Density and volume per atom of crystals of four elements

I calculated the density and volume per atom of 9 crystals of four elements with PBE, running GPAW, and set out the values in the table below. The mean atomic mass is derived from the formula of each crystal and not from the calculations.

| crystal | structure | density (g/cm³) | volume per atom (Å³) | mean atomic mass (u) |
|---|---|---|---|---|
| MgHg2Te2Se | I-4m2 | 6.2 | 33.915 | 127 |
| GeSb2Te2Se2 | Pmm2 | 5.6 | 30.668 | 104 |
| Cu2Au2TeSe | Amm2 | 8.8 | 22.794 | 121 |
| LaLuRu6Si4 | P6/mmm | 8.7 | 16.475 | 86 |
| Mo2Ge2SnC | P3m1 | 8.0 | 16.274 | 78 |
| CoPd3Si2Ge2 | Pm | 8.0 | 14.991 | 72 |
| CsTeSeO6 | Imma | 5.4 | 14.820 | 48 |
| Ti12Si4BC | P-62m | 4.5 | 14.463 | 39 |
| HfTiSi2O8 | Cmmm | 5.7 | 9.953 | 34 |

There is a tendency, though not a strict one, for the mean atomic mass to increase with the volume per atom. I note an exception in GeSb2Te2Se2 and Cu2Au2TeSe. Although GeSb2Te2Se2 has a larger volume per atom (30.668 Å³) than Cu2Au2TeSe (22.794 Å³), its mean atomic mass of 104 u is lower than the 121 u found for Cu2Au2TeSe. The mean volume per atom is 25.549 Å³ for the 4 crystals that contain selenium and 14.431 Å³ for all the others.

PBE usually gives volumes slightly larger than measured, and so densities slightly too low.